We report the maximum atomic spin moment and substitution energy of 12 strontium-doped crystals. Each value was calculated with r2SCAN, as implemented in VASP.

| crystal | crystal structure | defect | max. spin moment of an atom (μB) | substitution energy (eV) |
|---|---|---|---|---|
| LaNbO4 | C2/c | Sr-doped, cell of 24 atoms | 0.08 | 4.443 |
| YClO | P4/nmm | Sr-doped, cell of 24 atoms | 0.13 | 4.141 |
| La2O3 | P-3m1 | Sr-doped, cell of 30 atoms | 0.09 | 4.119 |
| InGaZnO4 | R3m | Sr-doped, cell of 28 atoms | 0.08 | 0.050 |
| LaYO3 | R32 | Sr-doped, cell of 30 atoms | 0.12 | 4.419 |
| KPd2O3 | R-3m | Sr-doped, cell of 48 atoms | 0.20 | -1.869 |
| LaY2AlO6 | R3 | Sr-doped, cell of 30 atoms | 0.13 | 4.577 |
| K2PdCl4 | P4/mmm | Sr-doped, cell of 28 atoms | 0.17 | -1.901 |
| K2CaC2O6 | R-3m | Sr-doped, cell of 44 atoms | 0.12 | 1.090 |
| Sc2Si2O7 | C2/m | Sr-doped, cell of 33 atoms | 0.23 | 4.058 |
| YTaO4 | P2/c | Sr-doped, cell of 24 atoms | 0.09 | 4.901 |
| Y2Si2O7 | C2/m | Sr-doped, cell of 33 atoms | 0.23 | 4.572 |

Ordering the crystals by substitution energy does not produce a recognizable trend in the maximum atomic spin moment. Crystals that contain potassium, 3 in number, have a mean substitution energy of -0.893 eV, whereas the others have one of 3.920 eV. The defects are neutral, and their energies refer to atoms exchanged with the pure elements.